Survey of band gaps across crystals that contain oxygen

For 10 crystals that contain oxygen, the band gaps were calculated with r2SCAN using VASP, and the results are collected in the table below. Note on method: the structures were relaxed with PBEsol ahead of, and independently of, the calculations reported here. The mean atomic mass listed here requires no calculation beyond averaging the atomic masses in the formula.

| crystal | structure | band gap (eV) | mean atomic mass (u) |
|---|---|---|---|
| Ba2TaFeO6 | Fm-3m | 1.087 | 60.74 |
| Ca12BiSb3P2O3 | Fmm2 | 1.351 | 55.48 |
| BaZrCuO4 | I4mm | 0.000 | 50.87 |
| Zr3HfO8 | Cmmm | 3.938 | 48.35 |
| CaLa2TiO6 | P2_1/c | 3.708 | 46.18 |
| ZrSnO4 | I4_1/a | 3.925 | 45.66 |
| BaCaZr2O6 | Amm2 | 3.943 | 45.59 |
| ZrHfTi2O8 | I-4m2 | 4.021 | 41.12 |
| Mg3Cd2O5 | Immm | 1.984 | 37.77 |
| CaLi2GeO4 | I-42m | 5.010 | 23.82 |

At 5.010 eV, the band gap of CaLi2GeO4 exceeds that of every other entry, and at 0.000 eV, the band gap of BaZrCuO4 is below all the rest. There is a general tendency for the band gap to be smaller where the mean atomic mass is higher, although the pattern is not strict. Zr3HfO8 and Mg3Cd2O5 illustrate an exception: the mean atomic mass of Zr3HfO8 (48.35 u) is higher than that of Mg3Cd2O5 (37.77 u), but the band gap of Zr3HfO8 (3.938 eV) is larger than that of Mg3Cd2O5 (1.984 eV). Averaged over the 3 crystals that contain barium, the band gap is 1.677 eV. For the remaining crystals the average is 3.420 eV.